Maximum atomic spin moment, change in volume per atom and distance to the site's neighbours for a set of point defects in crystals that contain tellurium

Calculations with PBEsol in the unnamed plane-wave code give the maximum atomic spin moment, change in volume per atom and distance to the site's neighbours of the 8 point defects in crystals that contain tellurium listed here.

```
crystal	crystal structure	defect	max. spin moment of an atom (μB)	change in volume (%)	mean distance to neighbours (Å)
PbTe	rock salt	V-doped, cell of 32 atoms	2.60	-1.9	2.888
GeTe	R3m	Nb-doped, cell of 54 atoms	1.72	-0.7	2.875
MnTe	NiAs type	Fe-doped, cell of 36 atoms	3.74	-1.2	2.816
CdTe	P3_121	16.7% Mn	4.23	-2.0	2.733
KInTe2	I4/mcm	Ti-doped, cell of 32 atoms	0.69	-0.4	2.679
Mg2AlAgTe4	I-42m	Ti-doped, cell of 40 atoms	0.89	0.4	2.668
AlCd2AgTe4	Amm2	12.5% Fe	3.06	-1.6	2.601
Mn3Cd2Te5	R3m	Se-doped, cell of 30 atoms	4.30	-1.5	2.577
```

There is a tendency for the change in volume per atom to be smaller where the maximum atomic spin moment is larger. The trend does not hold everywhere. Compared with V-doped PbTe, Fe-doped MnTe has a larger maximum atomic spin moment (3.74 μB against 2.60 μB), but its change in volume per atom is larger (-1.2 % against -1.9 %). Grouping the table shows a mean maximum atomic spin moment of 3.86 μB among the 3 crystals that contain cadmium and of 1.93 μB among the remainder. Of the crystals in the table, Se-doped Mn3Cd2Te5 has the largest maximum atomic spin moment at 4.30 μB, and Ti-doped KInTe2 has the smallest, at 0.69 μB.